**Calculated Young's modulus, mean nearest-neighbour distance, minimum optical phonon frequency and transverse speed of sound of crystals that contain aluminium**

We calculate the Young's modulus, mean nearest-neighbour distance, minimum optical phonon frequency and transverse speed of sound of 14 crystals that contain aluminium. We use SevenNet-0 and run the calculations in SevenNet 0.13.0. The table below shows the results.

```
crystal          structure  Young's modulus (GPa)  mean nearest-neighbour distance (Å)  min. optical phonon at Γ (cm⁻¹)  transverse speed of sound (km/s)
Al6Sb5As              P3m1                   50.9                                 2.63                             30.2                               2.2
LuScAl2S6           P2_1/c                   77.8                                 2.39                             27.4                               2.8
TiAlCu        half-Heusler                   86.7                                 2.52                            264.2                               2.6
AlGaPt10P2            Pmmm                   91.2                                 2.54                             29.3                               1.4
Al2PN                  R3m                   93.6                                 2.01                            153.3                               3.6
LiMgAlF6             P-31c                  121.5                                 1.88                            124.5                               4.0
AlFeBi2O6               R3                  125.7                                 2.01                             75.8                               2.5
Al2PdRu             P4/mmm                  135.6                                 2.60                             94.4                               2.5
Al5CoCuIrRu2            Pm                  139.2                                 2.53                             83.7                               2.5
Al2CoRu             P4/mmm                  152.7                                 2.53                            117.0                               2.8
La2AlGaO6              R-3                  199.8                                 2.04                             32.2                               3.4
YAlIn2N4              Cmmm                  208.3                                 2.24                            -72.0                               3.4
LaLuAl2O6           P4/mmm                  275.8                                 2.01                           -111.9                               3.8
Ti3Al3C5          P6_3/mmc                  292.9                                 2.05                             56.5                               5.4
```

The mean nearest-neighbour distance of Al6Sb5As is 2.63 Å. This is the largest value here. The smallest value belongs to LiMgAlF6, at 1.88 Å. The table shows a trend. The mean nearest-neighbour distance is usually smaller in crystals whose transverse speed of sound is higher. An exception is YAlIn2N4 against AlFeBi2O6: YAlIn2N4 has the higher transverse speed of sound of the two (3.4 km/s against 2.5 km/s), yet its mean nearest-neighbour distance of 2.24 Å is larger than that of AlFeBi2O6 (2.01 Å).

In this table, a negative frequency marks an imaginary phonon mode. Such a mode means the structure is not stable in this form.